The values in the table were obtained from PET-OMat-S calculations in UPET and cover the mean nearest-neighbour distance, maximum zone-centre phonon frequency without LO shift and minimum optical phonon frequency of 13 crystals that contain germanium.

| crystal | structure | mean nearest-neighbour distance (Å) | max. phonon at Γ, no LO shift (cm⁻¹) | min. optical phonon at Γ (cm⁻¹) |
|---|---|---|---|---|
| NiPtSiGe | Pmm2 | 2.377 | 373.37 | 114.48 |
| HfNbSiGe | P2_1/m | 2.591 | 432.37 | 105.47 |
| Ni3Pd3Si2Ge | P-6 | 2.393 | 376.05 | 104.62 |
| MgCu2Ge | Heusler | 2.662 | 257.21 | 94.61 |
| V3Co3Si2GeSn | Pm | 2.350 | 441.49 | 89.22 |
| IrRu7Si6Ge2 | Pm | 2.453 | 406.23 | 72.57 |
| Cd3Ni4Ge3 | P2/m | 2.471 | 289.11 | 58.58 |
| ZnCu2GeTe4 | I-42m | 2.604 | 213.04 | 51.21 |
| Si7Ge4C3 | R3m | 2.109 | 785.10 | 49.77 |
| AgGe2BiP4 | I-4 | 2.439 | 341.95 | 45.10 |
| Si5Ge2Sn5 | P3m1 | 2.552 | 401.30 | 28.18 |
| TiGe3 | I4/mmm | 2.722 | 208.13 | 13.50 |
| Pd3Ge2 | P-6m2 | 2.582 | 266.45 | −28.62 |

The largest mean nearest-neighbour distance in the table was found for TiGe3 (2.722 Å), the smallest mean nearest-neighbour distance for Si7Ge4C3 (2.109 Å). On the whole, the maximum zone-centre phonon frequency without LO shift was lower where the mean nearest-neighbour distance was larger, although the tendency was not strict. Comparing HfNbSiGe with AgGe2BiP4 went against the tendency: the mean nearest-neighbour distance of HfNbSiGe was larger (2.591 Å against 2.439 Å), yet its maximum zone-centre phonon frequency without LO shift was higher (432.37 cm⁻¹ against 341.95 cm⁻¹).

A negative number in the phonon table denoted an imaginary frequency. We read each such case as a sign that the structure was unstable in this form.